**Films with (110) faces: calculated electron affinity and band gap**

This section collects the electron affinity and band gap of 10 films with (110) faces. Every value was obtained from PBEsol calculations carried out in GPAW. The crystal structures used here had been relaxed beforehand with PBE.

| crystal | crystal structure | film | electron affinity (eV) | band gap (eV) |
|---|---|---|---|---|
| SiC(110) | zinc blende | 20.1 Å, H-capped | 3.50 | 1.46 |
| Cd2TeSe(110) | – | 9 Å, Se at the surface | 4.46 | 1.06 |
| InCuTe2(110) | I-42d | 4.5 Å | 3.97 | 0.91 |
| AgInTe2(110) | I-42d | 9.3 Å | 4.26 | 0.95 |
| In2SbAs(110) | – | 9 Å, As at the surface | 4.22 | 0.56 |
| SiO2(110) | C222_1 | 4.4 Å | 2.92 | 5.42 |
| BaCl2(110) | fluorite | 15.5 Å | 1.42 | 4.76 |
| GeSn(110) | zinc blende | 6.6 Å, H-capped | 3.83 | 0.82 |
| MgO(110) | rock salt | 12.0 Å | 2.60 | 2.10 |
| BP(110) | zinc blende | 6.4 Å | 5.23 | 0.55 |

Sorting the crystals by band gap reveals a general tendency for the electron affinity to be smaller where the band gap is larger. Comparing Cd2TeSe(110) with GeSn(110) shows a departure from the tendency: Cd2TeSe(110) has the larger band gap (1.06 eV versus 0.82 eV) but the larger electron affinity (4.46 eV versus 3.83 eV). The electron affinity ranges from 1.42 eV for BaCl2(110) to 5.23 eV for BP(110).